Below you will find 9 crystals of space group P3m1. Their effective hole mass and effective electron mass were calculated with mBJ, and VASP was the program used. The structures used here were relaxed beforehand with a different method, r2SCAN. The mean atomic mass in the table is not a calculated result. It follows directly from the chemical formula.

| crystal | hole mass (mₑ) | mean atomic mass (u) | electron mass (mₑ) |
|---|---|---|---|
| Zn4CdS5 | 0.88 | 53 | 0.4 |
| MgZn2CdS4 | 0.79 | 49 | 0.3 |
| MgPbS2 | 0.78 | 74 | 0.7 |
| ZnPbS2 | 0.75 | 84 | 0.6 |
| Cd6SeS5 | 0.63 | 76 | 0.2 |
| Mg2Hg2SeS3 | 0.50 | 78 | 0.2 |
| Cd4Hg2SeS5 | 0.43 | 91 | 0.2 |
| AlGa2SbAs2 | 0.18 | 73 | 0.1 |
| HgCdTe2 | 0.18 | 142 | 0.1 |

Compare MgZn2CdS4 and MgPbS2: their effective hole mass is nearly the same (0.79 mₑ and 0.78 mₑ), but their effective electron mass differs clearly (0.3 mₑ and 0.7 mₑ). Next, compare effective hole mass and effective electron mass. In this table, a larger effective hole mass usually goes along with a larger effective electron mass. Exceptions do occur, such as Zn4CdS5 compared with MgPbS2. With 0.88 mₑ against 0.78 mₑ, Zn4CdS5 has the larger effective hole mass, but its effective electron mass (0.4 mₑ) is smaller than that of MgPbS2 (0.7 mₑ). The 3 crystals that contain zinc have a mean effective hole mass of 0.81 mₑ. For the others, the mean is 0.45 mₑ.